Below are calculated band gap and formation energy for 8 crystals that contain sulfur. The values come from PBEsol calculations run in VASP 6.6.1. The mean atomic mass follows directly from the composition and is not a calculated quantity.

| crystal | structure | band gap (eV) | formation energy (eV/atom) | mean atomic mass (u) |
|---|---|---|---|---|
| Sn3TeSeS | I4mm | 0.0 | −0.3547 | 99.13 |
| Cs2Y2Hg2Se5S | Amm2 | 1.4 | −1.2738 | 105.98 |
| Ba4SO3 | Cmce | 2.0 | −2.3970 | 78.67 |
| Cu4BiSb3S8 | Pm | 0.5 | −0.2998 | 67.81 |
| CdHg4S5 | R3m | 0.0 | −0.2626 | 107.51 |
| GeSnCS | R3m | 0.0 | 0.6162 | 58.85 |
| ScInAg2S4 | P222_1 | 1.2 | −0.7639 | 62.97 |
| Al2GaInS6 | Pm | 1.4 | −0.7953 | 43.09 |

The highest formation energy belongs to GeSnCS and the lowest formation energy to Ba4SO3. Across the table, the band gap largely falls as the formation energy rises. Cu4BiSb3S8 and Sn3TeSeS do not follow this: Cu4BiSb3S8 has the higher formation energy (−0.2998 eV/atom against −0.3547 eV/atom), but its band gap is larger (0.5 eV against 0.0 eV).

With PBEsol, calculated band gaps usually come out smaller than measured.